The defect formation energy and outward shift of the neighbours of lanthanum vacancies from calculation

I calculated the defect formation energy and outward shift of the neighbours of 7 lanthanum vacancies with LDA, using the unnamed plane-wave code, and collect the results in the table below.

```
crystal     crystal structure                                                                   defect  defect formation energy (eV)  mean outward shift of neighbours (Å)
La3YO6                     Cm                               La vacancy (site 2 of 3), cell of 29 atoms                         12.99                                 0.286
La3LuO6                    Cm                               La vacancy (site 3 of 3), cell of 29 atoms                         12.77                                 0.153
La2I3Cl3                 Amm2                               La vacancy (8-fold site), cell of 23 atoms                          8.20                                -0.042
LaNiSi                 I4_1md                                             La vacancy, cell of 29 atoms                          4.43                                 0.005
LaCo2Ge                  R-3m                                             La vacancy, cell of 31 atoms                          4.15                                -0.226
La2O3                    C2/m  La vacancy, −2.4% biaxial strain in the (10-10) plane, cell of 29 atoms                          3.61                                 0.291
La7PdRuTe2                 Cm                               La vacancy (site 7 of 7), cell of 32 atoms                          2.05                                 0.172
```

I see no systematic connection between the defect formation energy and the outward shift of the neighbours in these data. In this set, the defect formation energy is highest for the La vacancy in La3YO6 and lowest for the La vacancy in La7PdRuTe2, at 12.99 eV and 2.05 eV respectively. The reported defect energies apply to neutral defects and use the pure elements as the source and sink of atoms.